## Table of density and volume per atom for crystals that contain tin

Below are the density and volume per atom of 8 crystals that contain tin. They were calculated, not measured. The method was PBE, and the program was the unnamed code.

| crystal | structure | density (g/cm³) | volume per atom (Å³) |
|---|---|---|---|
| SiGe2Sn3O12 | P2 | 4.120 | 16.16 |
| GeSnO4 | Imm2 | 6.330 | 11.16 |
| Sn4As3 | R-3m | 6.351 | 26.13 |
| Si2Ge3Sn2C | Cm | 4.917 | 22.10 |
| Ca3SnO | Pm-3m | 3.725 | 22.73 |
| Sn6As3P | R-3m | 5.200 | 30.91 |
| Si3Sn | P3m1 | 3.518 | 23.95 |
| Zr5CuSn3 | P6_3/mcm | 7.584 | 21.31 |

No crystal in the table exceeds the volume per atom of Sn6As3P, which is 30.91 Å³. None falls below that of GeSnO4, which is 11.16 Å³. A crystal's volume per atom gives no clear hint of its density in this set. Mean atomic mass and volume per atom determine the density. Their quotient, in u per Å³, times 1.6605 yields the density in g/cm³. Split the table into the 3 crystals that contain germanium and the others. The mean volume per atom is 16.47 Å³ in the first group. It is 25.01 Å³ in the second.